Computed density and volume per atom for a set of crystals of two elements

We begin with a table of 8 crystals of two elements and their density and volume per atom. The values come from calculations with WC, carried out in GPAW 26.7.0. The column with the mean atomic mass is not calculated. Its values follow from the formula of each crystal.

```
crystal,structure,mean atomic mass (u),density (g/cm³),volume per atom (Å³)
TiTe2,CdI2 type,101,6.6,25.30
SnSe2,CdI2 type,92,5.9,26.17
GeSe,Pnma,76,5.7,22.06
CdSe,wurtzite,96,5.7,28.07
TiSe2,CdI2 type,69,5.5,20.67
BAs,zinc blende,43,5.2,13.63
SnS2,CdI2 type,61,4.3,23.49
ZnS,wurtzite,49,4.2,19.18
```

There is a tendency in the table for the mean atomic mass to be higher where the density is higher. An exception is SnSe2. Its density (5.9 g/cm³) is higher than that of CdSe (5.7 g/cm³), while its mean atomic mass (92 u) is lower than that of CdSe (96 u).

Density is the mean atomic mass divided by the volume per atom. The atoms of CdSe are heavier than those of SnSe2, but they also take up more room, 28.07 Å³ against 26.17 Å³, and this is why CdSe ends up less dense. Of all the crystals listed, TiTe2 has the highest density, at 6.6 g/cm³. The lowest density belongs to ZnS, at 4.2 g/cm³.